## Crystals of space group P4/nmm: bulk modulus, density and volume per atom

This table holds calculated bulk modulus, density and volume per atom for 10 crystals of space group P4/nmm. The calculations used PBEsol as implemented in the unnamed code. The mean atomic mass is not a calculated result. It follows from the formula.

```
crystal	mean atomic mass (u)	bulk modulus (GPa)	density (g/cm³)	volume per atom (Å³)
La2SbTe3	130	60.71	7.133	30.36
LaPdSb2	122	71.12	8.175	24.82
NaAgTe	86	32.90	5.774	24.77
YScSb	85	76.35	5.719	24.74
LaPbO	121	61.71	8.530	23.50
LaMnPO	60	106.21	6.147	16.26
NaMnP	36	49.69	3.746	16.09
TaNbAl6	54	136.27	5.791	15.62
Cu2Ag3	90	132.38	10.301	14.53
Ta2Ni3	108	234.16	13.440	13.29
```

- A higher mean atomic mass mostly goes with a higher density in this table.
- One case against the trend: for La2SbTe3 the mean atomic mass is 130 u and the density is 7.133 g/cm³, for Cu2Ag3 the mean atomic mass is 90 u and the density is 10.301 g/cm³. The higher mean atomic mass here comes with the lower density.
- La2SbTe3 has heavier atoms than Cu2Ag3 and is still less dense. Its volume per atom is 30.36 Å³, that of Cu2Ag3 14.53 Å³, and this settles it.
- Ta2Ni3 has the highest density in the table (13.440 g/cm³), and NaMnP has the lowest density (3.746 g/cm³).